The 13 point defects in crystals that contain hafnium in the table are listed with their maximum gap near the Fermi level and substitution energy. These were obtained from calculations with r2SCAN in VASP 6.6.1.

| crystal | crystal structure | defect | max. gap near the Fermi level (eV) | substitution energy (eV) |
|---|---|---|---|---|
| HfSnS4 | Imma | Al-doped, cell of 24 atoms | 0.7 | 3.19 |
| MgHfIn2O6 | P-3m1 | Sb-doped, cell of 40 atoms | 1.0 | 3.86 |
| ZrHfGe2O8 | P422 | Y-doped, cell of 48 atoms | 4.1 | 2.12 |
| Hf2Sn2TeS7 | Cm | Zr-doped, cell of 24 atoms | 0.3 | 0.04 |
| HfSn3SeS7 | R3m | Sb-doped, cell of 48 atoms | 0.5 | 0.89 |
| HfTiSe4 | Pc | N-doped, cell of 24 atoms | 0.4 | 1.06 |
| Zr2HfTiO8 | I-42m | Cl-doped, cell of 24 atoms | 3.3 | 4.15 |
| HfSn3S8 | R-3m | Bi-doped, cell of 24 atoms | 0.5 | 1.22 |
| HfCu2Se3 | C2/m | P-doped, cell of 24 atoms | 0.5 | 1.01 |
| Ba2HfTiO6 | Fm-3m | V-doped, cell of 40 atoms | 1.8 | 2.64 |
| Zr3HfO8 | Amm2 | Nb-doped, cell of 24 atoms | 3.3 | 3.29 |
| HfO2 | Pbca | F-doped, cell of 48 atoms | 4.5 | 2.32 |
| Hf3SiO8 | Immm | Sb-doped, cell of 48 atoms | 2.0 | 4.10 |

In most cases, a crystal whose maximum gap near the Fermi level is larger also has a higher substitution energy. Compare Y-doped ZrHfGe2O8 with Sb-doped MgHfIn2O6: the maximum gap near the Fermi level is 4.1 eV and 1.0 eV, so Y-doped ZrHfGe2O8 has the larger maximum gap near the Fermi level. The substitution energy of Y-doped ZrHfGe2O8 (2.12 eV) is nevertheless lower than that of Sb-doped MgHfIn2O6 (3.86 eV). Likewise, F-doped HfO2 has a larger maximum gap near the Fermi level than Sb-doped Hf3SiO8 (4.5 eV vs. 2.0 eV) and nevertheless a lower substitution energy (2.32 eV vs. 4.10 eV). In the table, F-doped HfO2 has the largest maximum gap near the Fermi level, at 4.5 eV, and Zr-doped Hf2Sn2TeS7 has the smallest maximum gap near the Fermi level, at 0.3 eV. Averaged over the 7 crystals that contain oxygen, the maximum gap near the Fermi level is 2.9 eV. Averaged over the others, it is 0.5 eV. The defects are neutral, and their energies refer to atoms exchanged with the pure elements.